Below are ionisation energy and band gap of 9 sheets that contain oxygen. All values come from PBE+D3(BJ) calculations run in the unnamed code.

```
crystal           form  ionisation energy (eV)  band gap (eV)
CdMoTeO6  single layer                   8.068           3.30
NiO2          3 layers                   7.921           0.96
HgSO4         2 layers                   7.150           1.89
LaYI2O2   single layer                   6.338           3.58
Au2SO4    single layer                   5.845           1.70
LiHO      single layer                   5.115           3.94
MgSn2O3   single layer                   4.772           2.15
PbO           3 layers                   4.679           2.19
SnO           3 layers                   4.288           0.51
```

In this set, the ionisation energy does not follow the band gap in any clear way. CdMoTeO6 has the highest ionisation energy (8.068 eV), SnO the lowest (4.288 eV).